Here we look at 6 sheets that contain tellurium. For each one, the effective hole mass, energy above the bulk and effective electron mass were computed with HSE06+D3, using VASP, and the results are collected in the table.

```
crystal,form,hole mass (mₑ),energy above the bulk (J/m²),electron mass (mₑ)
Bi2Te3,3 layers,4.2,0.24,0.09
In2TeSe,2 layers,1.8,0.19,0.16
SiBiTe3,3 layers,0.7,0.21,0.12
InSiTe3,3 layers,0.3,0.21,0.28
As2Te2S,2 layers,0.3,0.27,0.09
YSiTe3,single layer,0.2,0.18,0.35
```

As a rough rule, crystals with a larger effective electron mass tend to have a lower energy above the bulk. Not every pair follows this rule. InSiTe3 has a larger effective electron mass than In2TeSe (0.28 mₑ against 0.16 mₑ), yet its energy above the bulk is higher: 0.21 J/m² against 0.19 J/m². Averaged over the 3 crystals that contain silicon, the energy above the bulk is 0.20 J/m², compared with 0.23 J/m² for the remaining crystals.